For 16 films that contain chlorine, the electron affinity, ionisation energy and band gap given here were computed at the PBE level using CP2K 2026.2. The crystal structures used here had previously been relaxed with PBEsol.

```
crystal           crystal structure                               film  electron affinity (eV)  ionisation energy (eV)  band gap (eV)
PbHCl(11-20)               P6_3/mmc                              7.8 Å                   3.398                   4.354          0.956
Na3Ag2Cl5(010)                 Immm                             11.0 Å                   3.019                   5.179          2.160
CuCl(10-10)                wurtzite                             12.9 Å                   4.164                   5.245          1.081
BaHCl(100)                   P4/nmm                              4.3 Å                   1.528                   5.393          3.865
Rb2K3Cl5(010)                  C2/m                             10.7 Å                   1.156                   5.492          4.336
Si4Cl(111)                        –  13 Å, H-capped, Cl at the surface                   4.764                   5.722          0.959
Si3GeCl(010)                      –  13 Å, H-capped, Cl at the surface                   5.102                   5.766          0.665
RbK5Cl6(010)                   C2/m                             13.4 Å                   1.461                   5.833          4.373
Cs2TiBr2Cl4(110)               Imm2                             18.0 Å                   4.400                   6.120          1.719
CsRbCl2(10-10)                P-3m1                              8.0 Å                   1.712                   6.242          4.530
Rb2CdCl4(100)                I4/mmm                              5.2 Å                   2.788                   6.450          3.662
NaCl(110)                 rock salt                              4.0 Å                   2.099                   6.590          4.491
Li4BrCl3(010)                  C2/m                              7.3 Å                   1.860                   6.731          4.871
GaCl2(001)                     Pnna                              9.5 Å                   3.112                   6.915          3.803
LaCl3(0001)                  P6_3/m                              8.6 Å                   2.483                   7.056          4.572
ZnCl2(100)                   Pna2_1                              6.4 Å                   2.973                   7.403          4.431
```

Crystals with a higher ionisation energy tend to have a larger band gap as well, although the trend is not without exceptions. Si3GeCl(010) and Na3Ag2Cl5(010) run counter to this tendency. Si3GeCl(010) has the higher ionisation energy of the two, 5.766 eV against 5.179 eV, but a smaller band gap, 0.665 eV against 2.160 eV. A second departure is seen for Cs2TiBr2Cl4(110) relative to BaHCl(100): the ionisation energy of Cs2TiBr2Cl4(110) is higher, 6.120 eV versus 5.393 eV, whereas its band gap is smaller, 1.719 eV versus 3.865 eV. Although their ionisation energies are almost equal, at 5.722 eV and 5.833 eV, Si4Cl(111) and RbK5Cl6(010) differ markedly in band gap: 0.959 eV against 4.373 eV. The ionisation energy is highest for ZnCl2(100) and lowest for PbHCl(11-20), with values of 7.403 eV and 4.354 eV respectively.